# Table of maximum atomic spin moment and density of states near the Fermi level for crystals of two elements

The following table collects the calculated maximum atomic spin moment and density of states near the Fermi level of 17 crystals of two elements. The calculations were carried out in VASP 6.6.1 at the SCAN level.

| crystal | structure | max. spin moment of an atom (μB) | DOS within 0.2 eV of the Fermi level (states/eV per atom) |
|---|---|---|---|
| CrN | rock salt | 2.810 | 0.185 |
| CoAg | WC type | 2.008 | 0.468 |
| MnPd | CsCl type | 4.142 | 0.504 |
| FeCo3 | Cmmm | 2.839 | 0.548 |
| TiCo | CsCl type | 1.391 | 0.558 |
| FeCo3 | Cu3Au type | 2.856 | 0.578 |
| FePt | P4/mmm | 3.218 | 0.578 |
| TiSi2 | fluorite | 0.667 | 0.606 |
| FeCo3 | P4/mmm | 2.765 | 0.619 |
| Fe3Si | Fm-3m | 2.550 | 0.719 |
| Co3Pd | P-6m2 | 1.916 | 0.723 |
| Ta2Co | antifluorite | 0.982 | 0.777 |
| Co2Pd | CdI2 type | 1.966 | 0.802 |
| FePt3 | Cu3Au type | 3.535 | 0.807 |
| AlFe3 | Fm-3m | 2.537 | 0.994 |
| NdS | rock salt | 2.921 | 1.071 |
| CoRu | CsCl type | 1.945 | 1.164 |

The largest maximum atomic spin moment in the table belongs to MnPd, with 4.142 μB, and the smallest to TiSi2, with 0.667 μB. No systematic dependence of the maximum atomic spin moment on the density of states near the Fermi level can be discerned among the crystals listed. Although the density of states near the Fermi level of FeCo3 (Cmmm) (0.548 states/eV per atom) is close to that of TiCo (0.558 states/eV per atom), their maximum atomic spin moment differs markedly: 2.839 μB against 1.391 μB. The 7 crystals that contain iron have a mean maximum atomic spin moment of 2.900 μB. For the remaining crystals the mean is 2.075 μB.